Listed here are 10 films with (100) faces with their work function, mean nearest-neighbour distance and density of states near the Fermi level, as calculated with PBEsol in the unnamed code.

| crystal | crystal structure | film | work function (eV) | mean nearest-neighbour distance (Å) | DOS within 0.2 eV of the Fermi level (states/eV per atom) |
|---|---|---|---|---|---|
| ThBi2(100) | P4/nmm | 11.3 Å | 4.0 | 3.18 | 0.57 |
| TiMo8(100) | I4/mmm | 9.4 Å | 4.2 | 2.60 | 0.86 |
| Ni5Pd(100) | C2/m | 3.8 Å | 4.5 | 2.36 | 1.77 |
| SrCu2Sb2(100) | P4/nmm | 4.5 Å | 3.9 | 2.65 | 0.40 |
| Ba2Cu3O5(100) | Cmmm | 4.0 Å | 4.1 | 2.00 | 0.58 |
| WMo(100) | C2/m | 13.3 Å | 4.7 | 2.67 | 0.70 |
| TaWMo(100) | I4mm | 6.4 Å | 4.3 | 2.61 | 0.81 |
| LaRhSi3(100) | I4mm | 6.4 Å | 4.0 | 2.51 | 0.42 |
| Ni2B(100) | I4/mcm | 4.9 Å | 4.5 | 1.96 | 0.61 |
| Ti2NiPtSi2(100) | Pmn2_1 | 3.7 Å | 4.5 | 2.40 | 0.88 |

I find the largest work function for WMo(100) and the smallest for SrCu2Sb2(100), at 4.7 eV and 3.9 eV respectively. Where one crystal has a higher density of states near the Fermi level than another, its work function is usually larger too. The tendency does not hold for TiMo8(100) and Ni2B(100): with 0.86 states/eV per atom the density of states near the Fermi level of TiMo8(100) is higher than the 0.61 states/eV per atom of Ni2B(100), while the work function of TiMo8(100), 4.2 eV, is smaller than that of Ni2B(100), 4.5 eV.